## Computed maximum atomic spin moments across crystals of space group P4/mmm that contain oxygen

Below are 18 crystals of space group P4/mmm that contain oxygen with their maximum atomic spin moments, as calculated using VASP 6.6.1 with SCAN. Prior to the calculations, each structure was relaxed with PBE. No calculation is behind the mean atomic mass. It is fixed by the formula.

| crystal | mean atomic mass (u) | max. spin moment of an atom (μB) |
|---|---|---|
| Sr2RuSnO6 | 49 | 1.413 |
| SrCaRu2O6 | 43 | 1.417 |
| Ca2TiCrO6 | 28 | 1.945 |
| Sr2ZrMnO6 | 42 | 2.706 |
| LaV2AgO6 | 44 | 1.063 |
| CoAgO2 | 50 | 2.693 |
| BaSr2Ru3O9 | 51 | 1.416 |
| Sm2TiAlO6 | 47 | 5.296 |
| KGdCr2O6 | 40 | 6.842 |
| CdCoO2 | 51 | 2.709 |
| TiCrPb2O6 | 61 | 2.168 |
| Ba2FeNiO6 | 49 | 3.175 |
| Ba2TaRuO6 | 65 | 0.000 |
| MnCdO2 | 50 | 4.578 |
| NbRuPb2O6 | 70 | 0.000 |
| CrWO6 | 41 | 1.124 |
| MnCdPb2O4 | 81 | 2.703 |
| LiLaRu2O6 | 44 | 1.383 |

There is no evident trend linking maximum atomic spin moment to mean atomic mass in the data below. For the 6 entries that contain ruthenium, the mean maximum atomic spin moment comes to 0.938 μB. For the rest it is 3.083 μB.